I run LDA calculations in GPAW 26.7.0 for 7 films with (100) faces, and the table shows the resulting minimum direct gap and surface energy.

```
crystal         crystal structure    film  minimum direct gap (eV)  surface energy (J/m²)
In3As2P(100)                   C2  12.6 Å                     0.67                    0.7
ZnO(100)                 P4_2/mnm  11.1 Å                     1.01                    0.8
HfSnO4(100)                  Cmmm   6.7 Å                     1.95                    1.1
Zn3SeS2(100)                 Imm2   5.7 Å                     2.24                    0.6
GeO2(100)                  rutile   8.8 Å                     2.29                    1.4
Sr2TiSnO6(100)               I4/m   8.3 Å                     2.46                    1.4
TiO2(100)                    Pbcn   4.5 Å                     3.09                    1.5
```

TiO2(100) has the largest minimum direct gap in the table, 3.09 eV, and In3As2P(100) the smallest, 0.67 eV. On the whole, the minimum direct gap rises with the surface energy: where the surface energy is higher, the minimum direct gap tends to be larger too. ZnO(100) and Zn3SeS2(100) go against this: ZnO(100) has the higher surface energy (0.8 J/m² against 0.6 J/m²), yet its minimum direct gap is smaller, 1.01 eV against 2.24 eV.